## Table of volume per atom, shear modulus and elastic constant C13 across crystals that contain oxygen

Using MACE-MPA-0 in MACE, we computed the volume per atom, shear modulus and elastic constant C13 of 14 crystals that contain oxygen. The table summarizes what came out. The mean atomic mass follows from the formula, so it does not depend on the method used.

```
crystal	volume per atom (Å³)	shear modulus (GPa)	mean atomic mass (u)	C13 (GPa)
LaLuCu2Te2O2 (P4mm)	19.592	15.9	91.02	50
BaHf2SnO6 (P4/mmm)	14.570	77.3	70.90	95
HfTi2Pb3O9 (P4mm)	14.417	22.0	69.32	59
Ag3PO3 (R3c)	14.040	14.8	57.51	56
Sr3Rh2O7 (I4/mmm)	13.603	51.7	48.39	86
ScAlSb2O6 (R3m)	13.601	37.1	41.15	30
Y4Hf3SnO14 (R-3m)	13.204	98.2	56.08	119
NaNb2AgO6 (R3)	12.720	33.5	41.27	66
Ga2CO (R3m)	12.646	55.9	41.86	71
NaLiGeTeO6 (R3)	12.491	30.1	32.62	5
Mg3GaInO6 (R3m)	12.202	50.5	32.13	88
ScZn4AlO7 (P6_3/mmc)	11.746	55.6	34.27	103
V2CrO6 (I-42m)	10.723	29.6	27.76	105
Hf2GeO6 (P-3m1)	10.368	94.9	58.40	193
```

The table shows a positive tendency between shear modulus and elastic constant C13. A higher shear modulus mostly comes with a higher elastic constant C13. When Ga2CO and V2CrO6 are compared, the tendency is reversed: Ga2CO has the higher shear modulus, 55.9 GPa against 29.6 GPa, yet its elastic constant C13 is lower, 71 GPa against 105 GPa. Of the crystals listed, Hf2GeO6 has the highest elastic constant C13 (193 GPa) and NaLiGeTeO6 has the lowest elastic constant C13 (5 GPa). The 4 crystals that contain hafnium have a mean elastic constant C13 of 116 GPa. The others average 66 GPa.